UPET 0.3.1 was used to compute the distance to the site's neighbours and change in volume per atom of 15 point defects in crystals that contain carbon with PET-MAD-S 1.6+D3(BJ). The table collects the results.

| crystal | crystal structure | defect | mean distance to neighbours (Å) | change in volume (%) |
|---|---|---|---|---|
| Ti2Si3C5 | R3m | 16.7% In | 2.18 | 1.5 |
| Al4C3 | R-3m | Mg-doped, cell of 28 atoms | 2.22 | 1.4 |
| Si3GeC2 | C2 | 25% As | 2.31 | −0.4 |
| ScAl3C3 | P6_3/mmc | Pb-doped, cell of 56 atoms | 2.23 | 1.9 |
| Al2CS | R3m | 14.3% As | 2.37 | 1.7 |
| GeSn4C3 | P-43m | N-doped, cell of 32 atoms | 2.21 | −4.4 |
| SrB2C2 | I4/mcm | Ge-doped, cell of 40 atoms | 1.81 | 3.3 |
| SiPbC2 | P3m1 | 16.7% Ga | 2.06 | 1.7 |
| Si5Ge2SnC4 | R3 | Sb-doped, cell of 24 atoms | 2.47 | 2.6 |
| Si3SnC4 | P3m1 | 8.33% In, −1.5% biaxial strain in the (0001) plane | 2.11 | 1.1 |
| Si4SnC5 | P3m1 | N-doped, cell of 40 atoms | 1.94 | −0.5 |
| HfTiSi2C4 | P3m1 | Ga-doped, cell of 32 atoms | 2.06 | 1.0 |
| SiC | R3m | 4.76% Ga | 1.99 | 1.0 |
| RbCOF3 | P2_1/c | K-doped, cell of 48 atoms | 3.09 | −1.4 |
| Si5Ge3C2 | C2 | P-doped, cell of 30 atoms | 1.89 | −1.5 |

At the top for distance to the site's neighbours stands K-doped RbCOF3, with 3.09 Å. At the bottom stands Ge-doped SrB2C2, with 1.81 Å. There is no obvious pattern between the change in volume per atom and the distance to the site's neighbours in these data.